# Crystals of space group R3m that contain arsenic and their band gap and density

The table below lists the band gap and density of 9 crystals of space group R3m that contain arsenic, calculated with r2SCAN in VASP.

```
crystal	band gap (eV)	density (g/cm³)
BiSb6As	0.0	6.7
Al4InAs4N	0.0	4.2
Ga5Sb3As2	0.0	5.4
GaInSbAs	0.0	5.5
Al4B3As6N	0.3	4.2
In5SbAsP3	0.0	5.1
K4ZnAsP	1.2	2.2
Ga2B3As5	0.5	5.3
Al2AsP	1.7	3.1
```

Compare the band gap and density columns: a larger band gap tends to go with a lower density. Al4InAs4N and Ga2B3As5 break the rule: Ga2B3As5 has a larger band gap (0.5 eV against 0.0 eV) and still a higher density (5.3 g/cm³ against 4.2 g/cm³).